Below you will find 8 sheets that contain sulfur, each with its electron affinity, ionisation energy and effective electron mass as calculated in VASP 6.6.1 with r2SCAN. The crystal structures themselves had been relaxed beforehand with a different method, PBE+D3(BJ).

```
crystal           form  electron affinity (eV)  ionisation energy (eV)  electron mass (mₑ)
SnSeS         2 layers                   5.272                    6.35               0.345
BiSbS3        2 layers                   5.106                    5.99               0.175
HfSeS     single layer                   5.010                    6.10               0.385
PtS2          2 layers                   4.815                    5.74               0.377
MoS2          2 layers                   4.260                    5.60               0.679
ScAgP2S6      2 layers                   4.132                    6.35               2.863
WTeS          2 layers                   3.723                    4.80               0.533
WSeS          2 layers                   3.454                    4.65               0.561
```

The effective electron mass is largest for ScAgP2S6 (2.863 mₑ) and smallest for BiSbS3 (0.175 mₑ). The effective electron mass and the electron affinity mostly move in opposite directions here, with a larger effective electron mass usually meaning a smaller electron affinity. Compare MoS2 with WTeS: the effective electron mass is 0.679 mₑ for MoS2 and 0.533 mₑ for WTeS, so MoS2 has the larger effective electron mass. Even so, its electron affinity of 4.260 eV is larger than the 3.723 eV of WTeS. Another pair that does not fit is ScAgP2S6 and WSeS. Although ScAgP2S6 has the larger effective electron mass, at 2.863 mₑ versus 0.561 mₑ, its electron affinity is larger: 4.132 eV against 3.454 eV for WSeS.